Listed in the table are the band gaps of 13 crystals that contain gallium, computed with PBE+D3 using the Quantum ESPRESSO code. The structures themselves come from an earlier relaxation with PBE+D3(BJ), not from the method used for the properties. The mean atomic mass, by contrast, is not a result of the calculations. It can be found from the formula.

| crystal | structure | mean atomic mass (u) | band gap (eV) |
|---|---|---|---|
| Ga3AlN4 | Pmm2 | 37 | 1.41 |
| GaInS2 | P6_3mc | 62 | 0.99 |
| AlGa2B3P6 | P3m1 | 32 | 0.00 |
| GaSe | P-6m2 | 74 | 0.78 |
| Ga2SeS | P-6m2 | 63 | 1.03 |
| GaTlTeSe | P-6m2 | 120 | 0.00 |
| Ga3InSe4 | P3m1 | 80 | 0.53 |
| GaSbTe3 | R3m | 115 | 0.00 |
| GaBiTeSe2 | R3m | 113 | 0.00 |
| GaB3P2N2 | Imm2 | 24 | 1.26 |
| Ga3InTe4 | P3m1 | 104 | 0.15 |
| GaInTeSe | P-6m2 | 98 | 0.00 |
| AlGa2B3Sb6 | P3m1 | 77 | 0.00 |

If we separate out the 5 crystals that contain tellurium, their band gap averages 0.03 eV, against 0.75 eV for the others. A higher mean atomic mass and a smaller band gap tend to go together in these crystals, even if not every crystal fits the pattern. One exception is worth pointing out: Ga3InSe4 has a higher mean atomic mass than AlGa2B3P6 (80 u against 32 u), but its band gap is larger, 0.53 eV compared with 0.00 eV. Another exception is found with Ga3InTe4 and AlGa2B3Sb6. Ga3InTe4 has the higher mean atomic mass of the two (104 u against 77 u), yet its band gap is larger than that of AlGa2B3Sb6 (0.15 eV against 0.00 eV). Band gaps calculated with PBE+D3 are usually smaller than measured ones.